Calculated gap between filled and empty levels, maximum shift of a host atom and outward shift of the neighbours of point defects in crystals that contain silicon

Here we look at 10 point defects in crystals that contain silicon. Their gap between filled and empty levels, maximum shift of a host atom and outward shift of the neighbours were calculated in the unnamed code with r2SCAN, and the table below shows the results.

| crystal | crystal structure | defect | gap between filled and empty levels (eV) | max. shift of a host atom (Å) | mean outward shift of neighbours (Å) |
|---|---|---|---|---|---|
| Si2GeO6 | C2 | Ge-on-Si antisite, cell of 36 atoms | 5.335 | 0.173 | 0.11 |
| LuScSi2O7 | C2 | O vacancy (site 2 of 4), cell of 32 atoms | 3.233 | 0.184 | -0.18 |
| Si6Ge3Sn | R3m | Si vacancy (site 5 of 6), cell of 29 atoms | 0.000 | 2.091 | -0.55 |
| Si2Te | – | Si vacancy (next to 4 Si), sheet, cell of 23 atoms | 0.000 | 1.157 | -0.37 |
| K2BaSi4 | Ima2 | K vacancy (10-fold site), cell of 27 atoms | 0.000 | 1.531 | -0.05 |
| InCuSiSe4 | I-4 | Cu-on-In antisite, cell of 35 atoms | 0.000 | 0.227 | -0.20 |
| Ru4Si3Ge | R3 | Ge-on-Si antisite, cell of 32 atoms | 0.259 | 0.056 | 0.02 |
| SiGe | R-3m | Ge-on-Si antisite, cell of 64 atoms | 0.627 | 0.038 | 0.04 |
| SiC | P6_3mc | Si vacancy (site 3 of 3), cell of 47 atoms | 0.490 | 0.312 | 0.26 |
| SiGe4 | Imm2 | Si vacancy, cell of 29 atoms | 0.000 | 1.907 | -0.52 |

There is a general tendency in the table for the gap between filled and empty levels to decrease as the maximum shift of a host atom increases. You can see an exception in the Ge-on-Si antisite in Si2GeO6 and the Ge-on-Si antisite in SiGe: the Ge-on-Si antisite in Si2GeO6 has the larger maximum shift of a host atom of the two, 0.173 Å compared with 0.038 Å, and still its gap between filled and empty levels (5.335 eV) is larger than that of the Ge-on-Si antisite in SiGe (0.627 eV). Compare also the O vacancy in LuScSi2O7 with the Ge-on-Si antisite in Ru4Si3Ge. Although the O vacancy in LuScSi2O7 has the larger maximum shift of a host atom, 0.184 Å as opposed to 0.056 Å, the gap between filled and empty levels of the O vacancy in LuScSi2O7 is larger: 3.233 eV against 0.259 eV for the Ge-on-Si antisite in Ru4Si3Ge.